### Selected crystals that contain indium and their calculated formation energy, volume per atom and density

Calculations with PBE in SIESTA provided the formation energy, volume per atom and density of the 6 crystals that contain indium collected in the following table. Of the quantities listed, the mean atomic mass alone is taken from the formula and not from the calculations.

```
crystal,structure,formation energy (eV/atom),volume per atom (Å³),mean atomic mass (u),density (g/cm³)
In3Bi2P,P3m1,-0.0059,35.771,132,6.14
La3ScIn4,I4mm,-0.4462,29.233,115,6.54
In4Pd,Ccce,-0.1774,24.969,113,7.52
GaIn5N6,P3m1,-0.0737,15.619,61,6.45
AlGa2In3P6,P3m1,-0.3240,24.004,58,4.02
Mg10InPb,P-62m,-0.0344,23.661,47,3.30
```

The values of the volume per atom span the interval between 15.619 Å³, found for GaIn5N6, and 35.771 Å³, found for In3Bi2P. The table shows a tendency for the volume per atom to increase along with the mean atomic mass, such that crystals with a higher mean atomic mass mostly have a larger volume per atom. A counterexample is provided by GaIn5N6 and AlGa2In3P6. With a mean atomic mass of 61 u, GaIn5N6 exceeds the 58 u of AlGa2In3P6 in this respect, yet its volume per atom is smaller: 15.619 Å³, as opposed to 24.004 Å³ for AlGa2In3P6.